### Computed band gap and surface energy for films with (11-20) faces

For 9 films with (11-20) faces, the table gives the band gap and surface energy as calculated with PBE in VASP.

| crystal | crystal structure | film | band gap (eV) | surface energy (J/m²) |
|---|---|---|---|---|
| GeSn4C3(11-20) | R3m | 9.4 Å | 0.000 | 0.874 |
| Li5Al4(11-20) | P-3m1 | 6.7 Å | 0.000 | 0.843 |
| Hf3N2(11-20) | R3m | 4.8 Å | 0.000 | 2.226 |
| CdSnTe2(11-20) | R-3m | 6.7 Å | 0.000 | 0.332 |
| InAg(11-20) | WC type | 8.1 Å | 0.000 | 0.382 |
| CaGa2GeTe(11-20) | P6_3mc | 4.2 Å | 0.660 | 0.483 |
| AlGaIn2Sb4(11-20) | R3m | 9.1 Å | 0.770 | 0.376 |
| InCuTe2(11-20) | P3m1 | 4.4 Å | 1.152 | 0.180 |
| Zn3CdSe2S2(11-20) | P3m1 | 10.0 Å | 1.707 | 0.218 |

In the table, the highest surface energy belongs to Hf3N2(11-20) (2.226 J/m²) and the lowest surface energy to InCuTe2(11-20) (0.180 J/m²). On the whole, the surface energy falls as the band gap rises, though not in every case. An exception is CaGa2GeTe(11-20): its band gap is larger than that of CdSnTe2(11-20) (0.660 eV against 0.000 eV), yet its surface energy is higher (0.483 J/m² against 0.332 J/m²).